### Table of minimum optical phonon frequency, shear modulus and bulk modulus for crystals of three elements

The following table contains calculated minimum optical phonon frequency, shear modulus and bulk modulus for 8 crystals of three elements. The calculations were done with PET-OMat-S in UPET 0.3.1.

```
crystal   structure  min. optical phonon at Γ (cm⁻¹)  shear modulus (GPa)  bulk modulus (GPa)
Al3Ni2Rh     P4/mmm                           122.82                   78                 168
Ta3WN4         P2/m                            75.49                  209                 343
Hf7CN6         R-3m                            57.97                  144                 251
LaIn2N3       P-3m1                            57.22                   55                 140
Y3Mg4Sc       Im-3m                            51.24                   22                  42
LaGdPd4       F-43m                            35.25                   34                 112
Cd5Te4Se       Imm2                            29.51                   14                  36
Li6CoAs2      P-62m                           -37.87                   17                  40
```

The lowest minimum optical phonon frequency in this set is that of Li6CoAs2 (-37.87 cm⁻¹), and the highest is that of Al3Ni2Rh (122.82 cm⁻¹). Crystals with a higher minimum optical phonon frequency tend to have a higher shear modulus as well, although the trend is not without exceptions.

This does not hold for Al3Ni2Rh and Ta3WN4. Although the minimum optical phonon frequency of Al3Ni2Rh is higher (122.82 cm⁻¹ compared with 75.49 cm⁻¹), its shear modulus of 78 GPa is lower than the 209 GPa of Ta3WN4. The minimum optical phonon frequency of Hf7CN6 (57.97 cm⁻¹) is close to that of LaIn2N3 (57.22 cm⁻¹), whereas the shear modulus is 144 GPa for Hf7CN6 and 55 GPa for LaIn2N3. In this table I list negative frequencies for imaginary modes. An imaginary frequency shows that the structure is not stable in this form.